The volume per atom, density, Fermi velocity and density of states near the Fermi level of crystals of two elements

Each of the 7 crystals of two elements in the table has its volume per atom, density, Fermi velocity and density of states near the Fermi level from a calculation with r2SCAN, run in the unnamed code.

```
crystal  structure  volume per atom (Å³)  density (g/cm³)  mean Fermi velocity (×10⁵ m/s)  DOS within 0.2 eV of the Fermi level (states/eV per atom)
Al2Ru    CdI2 type                  14.8              5.8                            5.89                                                        0.5
AlRh       WC type                  14.0              7.7                            5.35                                                        0.7
HgTe     rock salt                  28.2              9.7                            7.74                                                        0.6
NiP           Cmcm                  12.1              6.1                            6.93                                                        0.4
TiP2        P6/mmm                  14.6              4.2                            4.67                                                        0.9
VB            Cmcm                   9.0              5.7                            4.12                                                        0.3
YAg2        I4/mmm                  21.2              7.9                            6.02                                                        0.4
```

Crystals with a higher Fermi velocity mostly have a higher density as well. Al2Ru and AlRh go against the tendency. With 5.89 ×10⁵ m/s against 5.35 ×10⁵ m/s, the Fermi velocity of Al2Ru is higher, while its density, 5.8 g/cm³, is lower than that of AlRh, 7.7 g/cm³. The Fermi velocity ranges from 4.12 ×10⁵ m/s for VB to 7.74 ×10⁵ m/s for HgTe.